**Band gap, lattice parameter a and density across crystals with the wurtzite structure**

We calculate the band gap, lattice parameter a and density of 7 crystals with the wurtzite structure with MS2, running GPAW 26.7.0, and collect the results in this table. The calculations do not produce the mean atomic mass. We compute it from the formula.

```
crystal  band gap (eV)  a (Å)  density (g/cm³)  mean atomic mass (u)
CdO                0.0  3.649             6.59                 64.20
GaSb               0.3  4.306             5.59                 95.74
ZnS                2.6  3.807             4.13                 48.72
AlAs               2.1  4.012             3.68                 50.95
BN                 5.7  2.538             3.52                 12.41
SiC                2.6  3.079             3.21                 20.05
GaAs               0.8  4.009             5.23                 72.32
```

The density and the band gap tend to move in opposite directions: a higher density usually comes with a smaller band gap. Compare ZnS with AlAs: ZnS has a higher density (4.13 g/cm³ against 3.68 g/cm³), and still its band gap is larger (2.6 eV against 2.1 eV).